**Outward shift of the neighbours, defect formation energy and maximum shift of a host atom of point defects in crystals that contain tin from calculation**

The table below lists 9 point defects in crystals that contain tin together with their outward shift of the neighbours, defect formation energy and maximum shift of a host atom, all of which were calculated with PET-OMat-S in UPET 0.3.1.

| crystal | crystal structure | defect | mean outward shift of neighbours (Å) | defect formation energy (eV) | max. shift of a host atom (Å) |
|---|---|---|---|---|---|
| ZnCdGeSnO6 | R3 | Ge vacancy, cell of 39 atoms | 0.55 | 9.1 | 0.946 |
| Si5SnC6 | Cm | Si vacancy (site 1 of 5), cell of 23 atoms | 0.44 | 6.3 | 0.773 |
| Mg2SiSnN4 | I-4 | Si-on-Mg antisite (site 2 of 2), cell of 40 atoms | -0.27 | 1.9 | 0.271 |
| CaZrIn3Sn3 | P4mm | Ca vacancy, cell of 31 atoms | -0.10 | 1.6 | 0.152 |
| Ni3Sn | Cu3Au type | Sn-on-Ni antisite, cell of 32 atoms | 0.06 | 1.3 | 0.176 |
| LuNi4Sn | F-43m | Lu-on-Ni antisite, cell of 24 atoms | 0.06 | 1.2 | 0.126 |
| Ge3Sn | P3m1 | Sn-on-Ge antisite (site 2 of 6), cell of 32 atoms | 0.11 | 0.2 | 0.144 |
| Si3Ge4Sn | P-4m2 | Ge-on-Sn antisite, cell of 32 atoms | -0.13 | -0.2 | 0.130 |
| Si3Sn | C2/m | Sn-on-Si antisite (site 2 of 3), cell of 32 atoms | 0.16 | -0.4 | 0.205 |

The table suggests that the defect formation energy follows the maximum shift of a host atom in the same direction, so that a larger maximum shift of a host atom generally goes along with a higher defect formation energy. A counterexample is provided by the Sn-on-Si antisite in Si3Sn, whose maximum shift of a host atom of 0.205 Å is larger than the 0.126 Å of the Lu-on-Ni antisite in LuNi4Sn, while its defect formation energy (-0.4 eV) is nevertheless lower than the 1.2 eV of the Lu-on-Ni antisite in LuNi4Sn. The maximum shift of a host atom ranges from 0.126 Å for the Lu-on-Ni antisite in LuNi4Sn up to 0.946 Å for the Ge vacancy in ZnCdGeSnO6, so these two crystals mark the smallest and the largest maximum shift of a host atom in the table. The defect energies refer to neutral defects, with atoms exchanged with the pure elements.